Using MACE-MPA-0 in MACE, I worked out the mean nearest-neighbour distance, shear modulus and Poisson's ratio for 13 crystals that contain caesium, and these calculated values make up the table below.

| crystal | mean nearest-neighbour distance (Å) | shear modulus (GPa) | Poisson's ratio |
|---|---|---|---|
| Cs3Sr (Cu3Au type) | 5.140 | 1.75 | 0.274 |
| CsZn2 (cubic Laves) | 3.389 | 5.47 | 0.272 |
| CsNa2As (Heusler) | 3.339 | 5.09 | 0.390 |
| CsPbCl3 (cubic perovskite) | 3.114 | 9.86 | 0.300 |
| Cs2MoCl6 (Fm-3m) | 2.725 | 3.41 | 0.249 |
| Cs2K3NaTeO2 (P-4m2) | 2.720 | 7.57 | 0.309 |
| CsCrS2 (R-3m) | 2.694 | 30.29 | 0.249 |
| CsErSe3S (Aem2) | 2.666 | 17.65 | 0.301 |
| CsLaNi4As4 (C2/m) | 2.531 | 22.65 | 0.347 |
| CsCa4AsO3 (P-6m2) | 2.424 | 15.10 | 0.313 |
| CsLaTa2O6 (Fm-3m) | 2.220 | 63.82 | 0.341 |
| CsLi6BiO6 (R-3m) | 2.114 | 55.00 | 0.236 |
| Cs3NbO8 (I-42m) | 1.927 | 12.36 | 0.326 |

- Of the crystals in the table, Cs3Sr has the largest mean nearest-neighbour distance (5.140 Å) and Cs3NbO8 has the smallest mean nearest-neighbour distance (1.927 Å).
- The data suggest that the mean nearest-neighbour distance tends to decrease as the shear modulus increases, even if not every crystal follows this.
- CsCrS2 goes against this. Its shear modulus is higher than that of Cs3NbO8 (30.29 GPa against 12.36 GPa), yet its mean nearest-neighbour distance is larger (2.694 Å against 1.927 Å).
- Another case that does not fit is CsZn2 against Cs2MoCl6. Although CsZn2 has the higher shear modulus, at 5.47 GPa rather than 3.41 GPa, its mean nearest-neighbour distance of 3.389 Å is larger than the 2.725 Å calculated for Cs2MoCl6.